We calculated the band gaps of 11 crystals that contain sulfur with HSE06, using PySCF, and collect the results in the table below. The crystal structures used in these calculations had been relaxed beforehand with PBEsol. Unlike the other columns, the mean atomic mass does not result from the calculations and is obtained from the formula alone.

| crystal | structure | band gap (eV) | mean atomic mass (u) |
|---|---|---|---|
| SiGeS4 | I-4 | 3.35 | 38.2 |
| ZnS | zinc blende | 3.19 | 48.7 |
| BaS3 | P-42_1m | 2.42 | 58.4 |
| TaCu3S4 | P-43m | 3.02 | 62.5 |
| Zn2TeS | P-4m2 | 1.72 | 72.6 |
| Cd2SeS | P3m1 | 1.46 | 84.0 |
| CsLaS2 | R-3m | 3.25 | 84.0 |
| Cs2HgS | Heusler | 2.39 | 124.6 |
| Hg2SeS | P-4m2 | 0.00 | 128.1 |
| Pb4TeSe2S | C2/m | 0.84 | 143.3 |
| Hg3Te2S | P3m1 | 0.00 | 148.2 |

A larger band gap is, for most of the crystals, accompanied by a lower mean atomic mass. Comparing CsLaS2 and BaS3 shows a deviation from this behaviour, since CsLaS2 combines a larger band gap (3.25 eV against 2.42 eV) with a mean atomic mass that is higher (84.0 u against 58.4 u). Although the band gap is almost identical for BaS3 (2.42 eV) and Cs2HgS (2.39 eV), the mean atomic mass differs markedly, at 58.4 u and 124.6 u, respectively.